The values in the table below are the electron affinity, ionisation energy and band gap of 7 sheets that contain iodine, calculated with r2SCAN using VASP. I should add that the structures used here had already been relaxed with PBEsol.

| crystal | electron affinity (eV) | ionisation energy (eV) | band gap (eV) |
|---|---|---|---|
| TaNbSe2S2I4 | 3.664 | 5.3 | 1.62 |
| GeI2 | 3.519 | 5.9 | 2.41 |
| TlI | 2.264 | 5.3 | 3.03 |
| TaSeSI2 | 3.593 | 5.2 | 1.58 |
| Na2ReI6 | 4.896 | 6.5 | 1.64 |
| RbI | 1.157 | 5.9 | 4.73 |
| Bi2PICl2 | 3.727 | 5.2 | 1.50 |

The electron affinity tends to move opposite to the band gap, in the sense that crystals whose band gap is larger mostly have a smaller electron affinity. Not every pair fits, though. Na2ReI6 has a band gap of 1.64 eV and TaSeSI2 one of 1.58 eV, so Na2ReI6 is the one with the larger band gap, and still its electron affinity of 4.896 eV is larger than the 3.593 eV of TaSeSI2. Na2ReI6 comes out with the largest electron affinity in the table (4.896 eV), and RbI with the smallest electron affinity (1.157 eV).